### Point defects in crystals that contain manganese: outward shift of the neighbours and maximum shift of a host atom

For this part of the report we calculated the outward shift of the neighbours and maximum shift of a host atom of 9 point defects in crystals that contain manganese using CHGNet 0.3.0 in the chgnet package, and the results are collected in the table.

| crystal | crystal structure | defect | mean outward shift of neighbours (Å) | max. shift of a host atom (Å) |
|---|---|---|---|---|
| Mn3Ni2Si | Fd-3m | Ni vacancy, cell of 23 atoms | -0.022 | 0.06 |
| MnSi | P2_13 | Mn-on-Si antisite, cell of 32 atoms | -0.003 | 0.06 |
| MnRh2O4 | spinel | Rh-on-Mn antisite, cell of 28 atoms | 0.030 | 0.04 |
| MnO | R-3m | O vacancy, +4.5% biaxial strain in the (0001) plane, cell of 31 atoms | 0.083 | 0.08 |
| Ti2MnNiO6 | R3 | Mn vacancy, cell of 39 atoms | 0.094 | 0.15 |
| TiMnO3 | R3c | Mn-on-Ti antisite, cell of 40 atoms | 0.146 | 0.15 |
| MnNiF4 | Cmmm | F vacancy (next to 1 Mn and 2 Ni), cell of 23 atoms | 0.159 | 0.26 |
| MnAl2O4 | spinel | Al vacancy, cell of 27 atoms | 0.264 | 0.33 |
| K6MnO4 | P6_3mc | Mn vacancy, cell of 43 atoms | 0.354 | 1.10 |

The maximum shift of a host atom ranges from 0.04 Å for the Rh-on-Mn antisite in MnRh2O4 up to 1.10 Å for the Mn vacancy in K6MnO4. Most of the time, the crystals whose maximum shift of a host atom is larger are also the ones whose outward shift of the neighbours is larger. The Ni vacancy in Mn3Ni2Si and the Rh-on-Mn antisite in MnRh2O4 depart from this pattern. The maximum shift of a host atom is larger for the Ni vacancy in Mn3Ni2Si (0.06 Å) than for the Rh-on-Mn antisite in MnRh2O4 (0.04 Å), yet the outward shift of the neighbours of the Ni vacancy in Mn3Ni2Si, at -0.022 Å, is smaller than the 0.030 Å found for the Rh-on-Mn antisite in MnRh2O4.